For 12 crystals of space group P3m1, the table gives density and volume per atom as calculated with PET-MAD-S 1.6 in UPET 0.3.1. The mean atomic mass follows directly from each formula.

```
crystal       mean atomic mass (u)  density (g/cm³)  volume per atom (Å³)
Ni2Cu3Pd4Sn3                  90.8           10.236                14.734
Ti3Ta2NbC6                    55.9            8.683                10.685
Si2SnPbC2                     67.7            6.687                16.807
In3AsN2                       74.6            6.446                19.209
AlIn2SbN2                     67.7            6.083                18.489
HfSi3Ge2C2                    54.0            6.022                14.890
MgCd5Te6                     112.7            5.348                34.984
Ga2BAs3                       62.5            5.295                19.603
Si2Ge5Sn                      67.3            4.737                23.575
MgCdSe2                       73.7            4.440                27.548
Al2SbAsP2                     52.1            3.524                24.549
Al2InBP4                      37.9            3.227                19.520
```

Crystals with a higher density mostly have a smaller volume per atom. Exceptions exist. For MgCd5Te6, the density is 5.348 g/cm³ and the volume per atom 34.984 Å³, for Al2InBP4 they are 3.227 g/cm³ and 19.520 Å³, so the density of MgCd5Te6 is higher while its volume per atom is larger. Density equals mean atomic mass divided by volume per atom. For MgCd5Te6 the volume per atom is larger than for Al2InBP4, but the mean atomic mass is larger still (112.7 u against 37.9 u), so MgCd5Te6 is denser.